The table below lists the band gap and mean nearest-neighbour distance of 11 films that contain sulfur, all calculated with WC in SIESTA 5.4.2.

```
crystal,crystal structure,film,band gap (eV),mean nearest-neighbour distance (Å)
PbS(001),rock salt,18.0 Å,0.952,2.83
SnPbTeS(11-20),R3m,8.6 Å,0.859,2.78
SnPbSeS(11-20),R3m,6.3 Å,0.318,2.68
SnS(110),Pnma,7.5 Å,1.054,2.65
KAuS(100),Cmcm,15.7 Å,1.980,2.61
LuS(110),rock salt,5.6 Å,0.000,2.61
HgS(10-10),wurtzite,3.6 Å,1.404,2.48
SnS2(110),I-42d,13.6 Å,1.340,2.40
Zn2TeS(11-20),R3m,6.1 Å,1.846,2.39
Mg2Zn2SeS3(11-20),P3m1,7.9 Å,2.860,2.36
La3B3S2O7(010),–,"8 Å, S at the surface",2.025,1.64
```

Crystals with a larger mean nearest-neighbour distance tend to have a smaller band gap, though not in every case. The trend does not hold for PbS(001) and LuS(110). With 2.83 Å against 2.61 Å, PbS(001) is the one whose mean nearest-neighbour distance is larger, but its band gap is larger (0.952 eV against 0.000 eV). KAuS(100) and SnS2(110) break the pattern too: KAuS(100) has the larger mean nearest-neighbour distance (2.61 Å against 2.40 Å), yet its band gap is larger than that of SnS2(110) (1.980 eV against 1.340 eV). Take SnS2(110) and Mg2Zn2SeS3(11-20). Their mean nearest-neighbour distances are almost equal, at 2.40 Å and 2.36 Å, while their band gaps, at 1.340 eV and 2.860 eV, are clearly different. Of all the crystals here, PbS(001) has the largest mean nearest-neighbour distance (2.83 Å) and La3B3S2O7(010) the smallest (1.64 Å).